Below are 6 sheets that contain silver with their mean nearest-neighbour distance, band gap and energy above the bulk, calculated with PBE+D3(BJ) using Quantum ESPRESSO.

```
crystal            form  mean nearest-neighbour distance (Å)  band gap (eV)  energy above the bulk (J/m²)
InAgCl4        2 layers                               2.5601           1.91                           0.2
AlAgCl4        3 layers                               2.3889           2.96                           0.2
AgI        single layer                               2.9013           2.04                           0.3
AgNO2      single layer                               1.4739           1.30                           0.4
Ag4I2BrCl  single layer                               2.7456           1.89                           0.3
AgF2       single layer                               2.1054           0.00                           0.6
```

The largest band gap belongs to AlAgCl4 (2.96 eV), the smallest band gap to AgF2 (0.00 eV). Crystals with a larger band gap tend to have a lower energy above the bulk. AgI and InAgCl4 are an exception. AgI has a larger band gap than InAgCl4 (2.04 eV and 1.91 eV), but a higher energy above the bulk (0.3 J/m² and 0.2 J/m²). The mean band gap is 2.25 eV among the 3 crystals that contain chlorine and 1.11 eV among the others.